Table of formation energy, mean nearest-neighbour distance and density of states near the Fermi level for crystals of space group Cmmm that contain tin

Below are formation energy, mean nearest-neighbour distance and density of states near the Fermi level of 12 crystals of space group Cmmm that contain tin, all computed with PBEsol using VASP.

| crystal | formation energy (eV/atom) | mean nearest-neighbour distance (Å) | DOS within 0.2 eV of the Fermi level (states/eV per atom) |
|---|---|---|---|
| AuSn | −0.0547 | 2.985 | 0.4 |
| Al3Sn | 0.1382 | 2.971 | 0.5 |
| Cd3SnSe4 | −0.4700 | 2.824 | 0.2 |
| FeIr2Sn3 | −0.1281 | 2.675 | 0.9 |
| ZrSnSe4 | −0.6724 | 2.644 | 0.2 |
| V5Sn | −0.0531 | 2.527 | 0.9 |
| ZrSn2O | −0.7199 | 2.521 | 0.4 |
| HfSnS4 | −0.8791 | 2.498 | 0.1 |
| NbSnS4 | −0.5788 | 2.455 | 0.3 |
| TaSnS4 | −0.5896 | 2.450 | 0.3 |
| MoSnS4 | −0.3184 | 2.404 | 0.5 |
| WSnS4 | −0.2834 | 2.404 | 0.5 |

Crystals whose formation energy is higher tend to have a higher density of states near the Fermi level as well. One case against the tendency is Cd3SnSe4 versus ZrSn2O: formation energy −0.4700 eV/atom against −0.7199 eV/atom, but density of states near the Fermi level 0.2 states/eV per atom against 0.4 states/eV per atom, so the density of states near the Fermi level of Cd3SnSe4 is lower. The highest formation energy belongs to Al3Sn (0.1382 eV/atom), the lowest to HfSnS4 (−0.8791 eV/atom).